The table lists electron affinity, band gap and ionisation energy for 7 films that contain tellurium. I calculated all values with PBE+D4 in CP2K. The geometries come from an earlier PBEsol relaxation.

| crystal | crystal structure | film | electron affinity (eV) | band gap (eV) | ionisation energy (eV) |
|---|---|---|---|---|---|
| AlInTeC(11-20) | R3m | 3.6 Å | 4.030 | 0.97 | 5.0 |
| Cd3Hg2Te5(100) | I-4m2 | 6.9 Å | 3.689 | 1.31 | 5.0 |
| ZnCdTe2(110) | I-42d | 8.9 Å | 3.177 | 1.72 | 4.9 |
| MgZn2Te2Se(100) | Imm2 | 6.4 Å | 3.435 | 1.73 | 5.2 |
| ZnTe(10-10) | wurtzite | 11.1 Å | 3.344 | 1.74 | 5.1 |
| AlCuTe2(110) | I-42d | 4.2 Å | 3.664 | 1.78 | 5.4 |
| Mg3Te2S(11-20) | P3m1 | 4.4 Å | 3.259 | 2.66 | 5.9 |

Crystals with a higher ionisation energy mostly have a larger band gap too. AlInTeC(11-20) and ZnCdTe2(110) go against this. AlInTeC(11-20) has the higher ionisation energy (5.0 eV against 4.9 eV), yet its band gap is smaller: 0.97 eV against 1.72 eV.